**Elastic constant C44, longitudinal speed of sound, elastic constant C11 and Poisson's ratio for crystals that contain boron**

We calculated elastic constant C44, longitudinal speed of sound, elastic constant C11 and Poisson's ratio for 20 crystals that contain boron. The method was SevenNet-l3i5. The program was SevenNet. The results are listed below.

| crystal | structure | C44 (GPa) | longitudinal speed of sound (km/s) | C11 (GPa) | Poisson's ratio |
|---|---|---|---|---|---|
| BN | wurtzite | 243.31 | 14.73 | 800.6 | 0.2059 |
| B4P3N | P6_3mc | 111.08 | 10.58 | 324.8 | 0.2136 |
| ZrVB2 | P4/mmm | 53.72 | 7.47 | 320.7 | 0.2330 |
| KBe2BCl2O3 | R32 | 15.25 | 6.55 | 156.9 | 0.2394 |
| KBe2BH2O3 | R32 | 16.52 | 7.72 | 210.8 | 0.2432 |
| HfB2 | P6/mmm | 150.55 | 6.47 | 484.4 | 0.2447 |
| LiSiBSe4 | I-4 | 23.94 | 3.75 | 51.0 | 0.2565 |
| RbZn2BO3F2 | R32 | 8.58 | 3.83 | 93.7 | 0.2576 |
| AlB2As3 | P3m1 | 30.66 | 5.15 | 113.3 | 0.2630 |
| BAs | zinc blende | 68.22 | 6.32 | 187.2 | 0.2986 |
| AlBAs2 | R3m | 30.36 | 5.32 | 107.1 | 0.3018 |
| BP | zinc blende | 68.56 | 8.44 | 189.6 | 0.3253 |
| ZrRu3B2 | P6/mmm | 100.23 | 6.40 | 342.0 | 0.3515 |
| YCo3NiB | P6/mmm | 57.54 | 5.70 | 236.4 | 0.3538 |
| B4SbAs5 | R3m | 16.82 | 4.81 | 150.7 | 0.3581 |
| MnB2 | P6/mmm | 45.71 | 7.24 | 461.9 | 0.3719 |
| ZrIr3B2 | P6/mmm | 108.39 | 5.12 | 377.5 | 0.3723 |
| AlAg2BSe4 | I-4 | 18.74 | 3.88 | 80.3 | 0.3724 |
| YB6 | Pm-3m | 17.87 | 8.04 | 369.2 | 0.3733 |
| LiBSe2 | P3m1 | 9.11 | 4.05 | 71.9 | 0.3767 |

The elastic constant C44 ranges from 8.58 GPa for RbZn2BO3F2 to 243.31 GPa for BN. A higher elastic constant C11 tends to go with a higher elastic constant C44. YB6 and BAs are one exception to this. The elastic constant C11 of YB6 is higher (369.2 GPa against 187.2 GPa). Its elastic constant C44 is lower (17.87 GPa against 68.22 GPa).